For 14 crystals that contain titanium, the mean nearest-neighbour distance, density and formation energy were calculated at the PBEsol level in VASP. The results are tabulated below. The mean atomic mass was not a result of the calculations. It followed from the chemical formula.

| crystal | structure | mean atomic mass (u) | mean nearest-neighbour distance (Å) | density (g/cm³) | formation energy (eV/atom) |
|---|---|---|---|---|---|
| K2MgTiO4 | Pmm2 | 26.8 | 2.1001 | 3.5 | -2.2753 |
| TiAlBi2O6 | Fm-3m | 58.9 | 2.0623 | 8.6 | -2.1197 |
| ZrTi2N3 | P2/m | 38.2 | 2.1417 | 6.2 | -1.8978 |
| MgTiS3 | P1 | 33.7 | 2.3564 | 2.9 | -1.2777 |
| Ti4TeS7 | R3m | 45.3 | 2.4106 | 3.9 | -1.2531 |
| TiSi5N8 | Pm | 21.5 | 1.7455 | 3.2 | -1.2396 |
| Ti2NiCN2 | P3m1 | 32.4 | 1.9775 | 5.5 | -0.8705 |
| HfTiRu2N2 | Pm | 76.1 | 2.0618 | 10.4 | -0.7071 |
| TiCo6Si6 | P6/mmm | 43.8 | 2.3398 | 6.4 | -0.6691 |
| Ti2Al3AgRu4 | P4mm | 68.9 | 2.5812 | 8.1 | -0.6090 |
| ZrHf2Ti3Al2Ni | Pm | 78.3 | 2.6589 | 7.4 | -0.2841 |
| Ti2TaAl8W | Imm2 | 56.4 | 2.6779 | 6.1 | -0.2698 |
| Ti3Al2Cu2 | I4mm | 46.4 | 2.6200 | 5.3 | -0.2644 |
| TiAl8Au3 | C222 | 71.2 | 2.6894 | 6.8 | -0.1679 |

A higher formation energy mostly went together with a larger mean nearest-neighbour distance. Against the tendency, TiSi5N8 shows a higher formation energy than K2MgTiO4 (-1.2396 eV/atom vs. -2.2753 eV/atom), while its mean nearest-neighbour distance is smaller (1.7455 Å vs. 2.1001 Å). Comparing Ti2NiCN2 with ZrTi2N3 gave one more exception. For Ti2NiCN2, the formation energy was higher (-0.8705 eV/atom as opposed to -1.8978 eV/atom), whereas the mean nearest-neighbour distance was smaller (1.9775 Å as opposed to 2.1417 Å). Averaged over the 6 crystals that contain aluminium, the formation energy was -0.6191 eV/atom. For the rest it was -1.2738 eV/atom.

These calculations did not establish whether every crystal listed could be made. Some of them existed only on paper.